Density and mean nearest-neighbour distance in crystals that contain carbon, calculated values

Below are 13 crystals that contain carbon. The columns give their density and mean nearest-neighbour distance. These values come from r2SCAN+SOC calculations in VASP. The column for mean atomic mass needs no calculation. It follows directly from the formula.

```
crystal       structure  density (g/cm³)  mean nearest-neighbour distance (Å)  mean atomic mass (u)
NaCNO               R3m             1.95                                 1.50                 16.25
NaCSN               R3m             1.74                                 1.63                 20.27
NaSeCN              R3m             2.47                                 1.69                 31.99
SiC         zinc blende             3.22                                 1.89                 20.05
GeSiC2            P-4m2             4.64                                 1.92                 31.18
SiSnC2            P-4m2             5.46                                 1.99                 42.70
SiPbC2            P-4m2             7.72                                 2.02                 64.83
MoC         zinc blende             7.03                                 2.02                 53.98
WC          zinc blende            12.61                                 2.03                 97.93
HfTi4CN4            R3m             7.21                                 2.15                 43.80
SnC         zinc blende             6.70                                 2.19                 65.36
Si5Sn4C              Cm             4.59                                 2.30                 62.73
Si10GeSn8C           P1             4.51                                 2.36                 65.76
```

The density ranges from 1.74 g/cm³ to 12.61 g/cm³. The low end is NaCSN. The high end is WC. Crystals with a higher mean atomic mass mostly have a higher density as well. This is a tendency, not a strict rule. Si10GeSn8C and HfTi4CN4 go against this tendency. Si10GeSn8C has the higher mean atomic mass, 65.76 u against 43.80 u. Yet its density is lower, 4.51 g/cm³ against 7.21 g/cm³. Why is Si10GeSn8C less dense than HfTi4CN4 despite its heavier atoms? The answer is the volume per atom. It is 24.19 Å³ for Si10GeSn8C and 10.09 Å³ for HfTi4CN4. Density is the mean atomic mass over this volume. The volume difference is the whole reason.